# Single layers: effective hole mass, effective electron mass and minimum direct gap

The table that follows gathers 7 single layers together with their effective hole mass, effective electron mass and minimum direct gap. The values are not measured but calculated, with optB86b-vdW as implemented in VASP. I did not relax the structures with the method used for the properties but beforehand, with PBE.

| crystal | hole mass (mₑ) | electron mass (mₑ) | minimum direct gap (eV) |
|---|---|---|---|
| BiSbSe3 | 0.876 | 0.1 | 1.082 |
| InSbSe3 | 0.390 | 0.1 | 1.234 |
| ScSbSe3 | 0.416 | 0.2 | 1.398 |
| GaSbSe3 | 0.418 | 0.3 | 1.082 |
| SnPS3 | 3.164 | 0.6 | 1.737 |
| PbPS3 | 4.913 | 0.7 | 2.119 |
| SiPS3 | 0.682 | 1.2 | 1.716 |

I find that minimum direct gap and effective electron mass tend to rise together: where the minimum direct gap is larger, the effective electron mass is usually larger as well. A counterexample: InSbSe3 (minimum direct gap 1.234 eV, effective electron mass 0.1 mₑ) and GaSbSe3 (minimum direct gap 1.082 eV, effective electron mass 0.3 mₑ). The minimum direct gap of InSbSe3 is larger, yet its effective electron mass is smaller. Among the crystals that contain sulfur, of which there are 3, the minimum direct gap averages 1.857 eV, while among the rest it averages 1.199 eV. I find SnPS3 and SiPS3 almost equal in minimum direct gap (1.737 eV and 1.716 eV), yet far apart in effective electron mass (0.6 mₑ and 1.2 mₑ).